## Crystals of space group P6_3/mmc: calculated minimum direct gap and mean nearest-neighbour distance

For 6 crystals of space group P6_3/mmc, the minimum direct gap and mean nearest-neighbour distance were determined by calculation. The method was PBEsol+D3 and the code was GPAW 26.7.0. The mean atomic mass listed in the table is obtained from the composition alone and not from the calculations.

```
crystal  mean atomic mass (u)  minimum direct gap (eV)  mean nearest-neighbour distance (Å)
C                        12.0                    4.931                                 1.53
Li3P                     12.9                    2.025                                 2.43
Li3As                    23.9                    1.914                                 2.50
Li3Sb                    35.6                    1.956                                 2.65
NaBeSb                   51.3                    1.578                                 2.67
Li3Bi                    57.4                    1.071                                 2.70
```

The largest minimum direct gap in the table belongs to C (4.931 eV), and the smallest to Li3Bi (1.071 eV). The mean atomic mass and the minimum direct gap broadly move in opposite directions: where the former is higher, the latter is usually smaller. One exception is Li3Sb relative to Li3As. The mean atomic mass is 35.6 u for Li3Sb and 23.9 u for Li3As, but the minimum direct gap of Li3Sb, 1.956 eV, is larger than the 1.914 eV of Li3As.